I used Quantum ESPRESSO with PBEsol to calculate the formation energies of 8 crystals that contain sulfur. The table collects the results. The mean atomic mass in the table is not a calculated result. It follows from the formula.

\begin{tabular}{lrr}
\hline
crystal & mean atomic mass (u) & formation energy (eV/atom) \\
\hline
Hg4TeS3 (I-42m) & 128 & -0.15 \\
Pb2TeS (P3m1) & 144 & -0.39 \\
Cd3GeS4 (R3m) & 67 & -0.49 \\
Cd5PbSe3S3 (Cm) & 92 & -0.53 \\
MgAg2GeS4 (I-4) & 55 & -0.55 \\
Na2CdSnS4 (I-42m) & 51 & -0.77 \\
ZrTi2PbS6 (P4/mmm) & 59 & -0.87 \\
ZrHfS4 (P-4m2) & 66 & -1.40 \\
\hline
\end{tabular}

No crystal here has a formation energy above that of Hg4TeS3 (-0.15 eV/atom) or below that of ZrHfS4 (-1.40 eV/atom). The mean atomic mass tends to grow with the formation energy, with some exceptions. One deviation concerns MgAg2GeS4 and ZrHfS4: with -0.55 eV/atom against -1.40 eV/atom, MgAg2GeS4 has the higher formation energy, yet its mean atomic mass, 55 u, is lower than the 66 u of ZrHfS4.